**Minimum optical phonon frequency, bulk modulus and elastic constant C13 of crystals of space group R3m that contain sulfur**

Calculations with Stillinger-Weber in LAMMPS give the minimum optical phonon frequency, bulk modulus and elastic constant C13 shown here. The set holds 15 crystals of space group R3m that contain sulfur.

| crystal | min. optical phonon at Γ (cm⁻¹) | bulk modulus (GPa) | C13 (GPa) |
|---|---|---|---|
| Zn2TeS | 84.85 | 95.05 | 58.4 |
| ZnHgS2 | 74.73 | 86.79 | 63.9 |
| Zn2CdHgS4 | 48.65 | 82.05 | 55.6 |
| Zn5TeS4 | 45.47 | 106.22 | 72.3 |
| Zn2Cd2HgS5 | 44.86 | 78.05 | 50.3 |
| Cd4HgS5 | 44.42 | 62.50 | 34.1 |
| Zn3Cd2TeS4 | 41.63 | 88.10 | 57.3 |
| Cd5TeSeS3 | 41.54 | 55.33 | 31.1 |
| Cd4HgSe2S3 | 39.04 | 58.06 | 32.7 |
| Cd7SeS6 | 37.14 | 59.92 | 30.1 |
| Zn5Te4S | 36.86 | 69.35 | 45.3 |
| Hg5Se4S | 26.48 | 54.64 | 38.6 |
| Cd2Hg5S7 | 26.35 | 66.33 | 44.0 |
| Cd3Hg4Se3S4 | 24.62 | 59.41 | 38.1 |
| Hg7Se3S4 | 20.86 | 60.69 | 43.0 |

As a rule, a higher bulk modulus goes with a higher elastic constant C13. Some crystals may not follow it. Take Cd7SeS6 and Hg5Se4S. Cd7SeS6 has the higher bulk modulus, 59.92 GPa against 54.64 GPa. But its elastic constant C13 is lower, 30.1 GPa against 38.6 GPa. A mean bulk modulus of 86.52 GPa holds for the 7 crystals that contain zinc. The remaining crystals average 59.61 GPa.